Calculations with PBEsol in VASP were carried out for 12 crystals of space group Cmcm. The table lists the resulting net spin moment per atom, volume per atom and formation energy.

```
crystal,net moment per atom (μB),volume per atom (Å³),formation energy (eV/atom)
Fe3NiB2,0.90,8.6,-0.34
FeNi2,1.30,10.6,-0.06
Fe2Ni,1.82,10.9,0.02
FeCo6,1.73,10.9,0.20
Co6Cu,1.40,10.9,0.26
CrAsO4,0.50,11.1,-1.53
AlFeCo2,1.23,11.1,-0.33
CaIrO3,0.09,11.2,-1.79
NaFeF3,0.80,11.4,-2.21
VFeO4,0.80,11.7,-1.88
MnAgO2,0.99,12.2,-1.13
NbCrO4,0.50,12.4,-2.33
```

The net spin moment per atom ranged from 0.09 μB for CaIrO3 to 1.82 μB for Fe2Ni. Crystals with a higher formation energy generally had a larger net spin moment per atom as well. Co6Cu and Fe2Ni went against this trend. Co6Cu had the higher formation energy of the two (0.26 eV/atom against 0.02 eV/atom), yet its net spin moment per atom was smaller: 1.40 μB against 1.82 μB.